Computed defect formation energy and density of states near the Fermi level for a set of hydrogen interstitials

Calculations with PBE in VASP provide the defect formation energy and density of states near the Fermi level of 8 hydrogen interstitials, which are set out in the table below.

```
crystal   crystal structure                                                                      defect  defect formation energy (eV)  DOS within 0.4 eV of the Fermi level (states/eV per atom)
Ni                   I4/mmm   H interstitial, +1.5% biaxial strain in the (001) plane, cell of 28 atoms                          0.06                                                      1.504
Hf                      hcp                                            H interstitial, cell of 37 atoms                         −0.33                                                      0.909
SrIr2           cubic Laves                                            H interstitial, cell of 25 atoms                         −0.05                                                      0.905
AlNi                   R-3m  H interstitial, +1.6% biaxial strain in the (0001) plane, cell of 33 atoms                          0.30                                                      0.463
Ti2CN                  R-3m                                            H interstitial, cell of 29 atoms                          1.45                                                      0.322
MgZn2           cubic Laves                                            H interstitial, cell of 25 atoms                          0.77                                                      0.286
HfC               rock salt                                            H interstitial, cell of 33 atoms                          0.85                                                      0.143
Al3As3N8                 Pm                                            H interstitial, cell of 29 atoms                         −0.96                                                      0.080
```

The highest density of states near the Fermi level in the table is found for the H interstitial in Ni, namely 1.504 states/eV per atom, and the lowest for the H interstitial in Al3As3N8, namely 0.080 states/eV per atom. No clear relation between the defect formation energy and the density of states near the Fermi level emerges from these results. The defect energies are those of neutral defects, with atoms exchanged with the pure elements.